# Survey of densities of states near the Fermi level across crystals that contain platinum

This table gives the densities of states near the Fermi level of 7 crystals that contain platinum. The values are results of calculations with PBE in Quantum ESPRESSO. The geometries were not relaxed with the same method. They had been relaxed with r2SCAN in advance. The mean atomic mass depends only on the formula. It is therefore not an outcome of the calculations.

| crystal | DOS within 0.2 eV of the Fermi level (states/eV per atom) | mean atomic mass (u) |
|---|---|---|
| Pd3Pt2RuSi3 (Pm) | 0.41 | 99.4 |
| AgPt3 (Cu3Au type) | 0.94 | 173.3 |
| PdPtSiGe (P2_1/m) | 0.27 | 100.6 |
| MgPt (P2_13) | 0.40 | 109.7 |
| Pd2Pt4Si2Ge (Immm) | 0.29 | 124.7 |
| TiPt6Si2 (P-6) | 0.22 | 141.6 |
| Pt3Sn (Cu3Au type) | 0.30 | 176.0 |

No clear connection between the density of states near the Fermi level and the mean atomic mass can be seen here.